### Crystals that contain phosphorus: transverse speed of sound, elastic constant C12, maximum zone-centre phonon frequency without LO shift and formation energy

This table holds transverse speed of sound, elastic constant C12, maximum zone-centre phonon frequency without LO shift and formation energy for 18 crystals that contain phosphorus. The calculations used MACE-MPA-0 as implemented in MACE 0.3.16. These results say nothing about whether all the crystals can be made. Some exist only in calculations.

```
crystal	structure	transverse speed of sound (km/s)	C12 (GPa)	max. phonon at Γ, no LO shift (cm⁻¹)	formation energy (eV/atom)
Nb2Cd3P4	P-43m	2.11	63.3	279.6	-0.078
FeMoSbP	P3m1	2.64	65.5	303.7	-0.157
Hg3P2	Ia-3	0.93	31.2	280.3	0.253
Pt4SbP7	R3	3.15	117.8	437.7	-0.576
Y2Mg3P4	P-43m	2.41	44.2	341.8	-0.706
In2SbP	P-4m2	1.93	28.4	271.6	-0.139
ScZn2PN4	I-4	3.79	119.6	795.0	-0.743
CdSnAsP	R3m	1.76	48.1	306.8	-0.105
GaBP2	P-4m2	3.64	39.0	492.5	-0.180
GaIn4As2P3	R3m	2.31	42.7	328.8	-0.237
In3AgP2Se2	P-4m2	1.86	27.3	311.5	-0.324
Mg2PCl	R3m	2.14	40.5	376.1	-0.884
AlGaPN	R3m	3.40	58.5	591.5	-0.458
NbNi4P2	P4_2/mnm	3.15	142.2	401.1	-0.631
Hg3Sb2P4	P-43m	1.17	39.1	203.2	0.341
In3SbP2	P3m1	2.03	39.7	311.9	-0.150
Sn3P4	P-43m	2.34	28.6	303.4	0.056
Mg3Ni3P4	P-43m	2.65	76.8	334.4	-0.411
```

The highest transverse speed of sound is found for ScZn2PN4 (3.79 km/s), the lowest transverse speed of sound for Hg3P2 (0.93 km/s). The transverse speed of sound and the maximum zone-centre phonon frequency without LO shift mostly go together: a higher transverse speed of sound usually means a higher maximum zone-centre phonon frequency without LO shift. The trend fails for Nb2Cd3P4 and CdSnAsP. Nb2Cd3P4 has the higher transverse speed of sound of the two, 2.11 km/s against 1.76 km/s. Still, its maximum zone-centre phonon frequency without LO shift is lower, at 279.6 cm⁻¹ against 306.8 cm⁻¹. For the 3 crystals that contain gallium, the transverse speed of sound averages 3.12 km/s. The remaining crystals average 2.27 km/s.